All values below come from PET-OMat-S calculations in UPET 0.3.1 and give the bulk modulus and volume per atom of 12 crystals of space group Cc. The calculations say nothing about whether all these crystals can be made, and some of them are known only on paper.

| crystal | bulk modulus (GPa) | volume per atom (Å³) |
|---|---|---|
| NbVO5 | 99.79 | 11.83 |
| Nb3AsP2 | 174.99 | 16.74 |
| Hf3RuN2 | 188.91 | 14.20 |
| Hf3TiN2 | 187.28 | 14.79 |
| AlGaInSb3 | 43.33 | 32.10 |
| Cs5KZnSe4 | 14.85 | 41.05 |
| FeNi2C | 198.62 | 9.87 |
| AlGaInAs3 | 57.77 | 25.48 |
| AlGa2As3 | 61.86 | 23.72 |
| TaNbB2 | 268.67 | 11.47 |
| ZnSnAsP | 57.63 | 24.71 |
| WSnO5 | 82.71 | 12.64 |

Of all entries, Cs5KZnSe4 has the largest volume per atom, 41.05 Å³, and FeNi2C the smallest, 9.87 Å³. A higher bulk modulus mostly comes with a smaller volume per atom. Compare Nb3AsP2 with WSnO5: the bulk modulus of Nb3AsP2 is higher at 174.99 GPa (against 82.71 GPa), but its volume per atom of 16.74 Å³ is larger than the 12.64 Å³ of WSnO5. Averaged over the 3 crystals that contain gallium, the volume per atom is 27.10 Å³. The others average 17.48 Å³.